## Calculated maximum atomic spin moment, maximum shift of a host atom and gap between filled and empty levels for point defects in crystals that contain manganese

The table below lists the maximum atomic spin moment, maximum shift of a host atom and gap between filled and empty levels of 8 point defects in crystals that contain manganese, calculated with r2SCAN in the unnamed code.

| crystal | crystal structure | defect | max. spin moment of an atom (μB) | max. shift of a host atom (Å) | gap between filled and empty levels (eV) |
|---|---|---|---|---|---|
| MnCdSe2 | Cm | Mn-on-Cd antisite, cell of 32 atoms | 4.326 | 0.108 | 1.39 |
| MnS | R-3m | S vacancy, cell of 27 atoms | 4.320 | 0.398 | 1.07 |
| MnCO3 | R-3c | F interstitial, cell of 41 atoms | 4.257 | 1.352 | 0.46 |
| MnNiF6 | R-3 | Mn-on-Ni antisite, cell of 32 atoms | 3.932 | 0.034 | 0.36 |
| Ba2MnMoO6 | Fm-3m | Mn interstitial, cell of 31 atoms | 4.017 | 0.506 | 0.00 |
| BaMn2Sb2 | I4/mmm | Ba vacancy, cell of 24 atoms | 4.130 | 0.147 | 0.00 |
| Mn2O3 | Ia-3 | H interstitial, cell of 41 atoms | 3.564 | 0.111 | 0.00 |
| MnNiO3 | R-3 | Mn vacancy, cell of 39 atoms | 2.437 | 0.303 | 0.00 |

A mean gap between filled and empty levels of 0.12 eV is obtained for the 4 crystals that contain oxygen, compared with 0.70 eV for the others. Gap between filled and empty levels and maximum atomic spin moment follow each other loosely: the crystals with a larger gap between filled and empty levels are mostly those with a larger maximum atomic spin moment. An exception is found for the Mn-on-Ni antisite in MnNiF6 and the Ba vacancy in BaMn2Sb2: the Mn-on-Ni antisite in MnNiF6 has the larger gap between filled and empty levels of the two (0.36 eV against 0.00 eV), yet its maximum atomic spin moment is smaller (3.932 μB against 4.130 μB).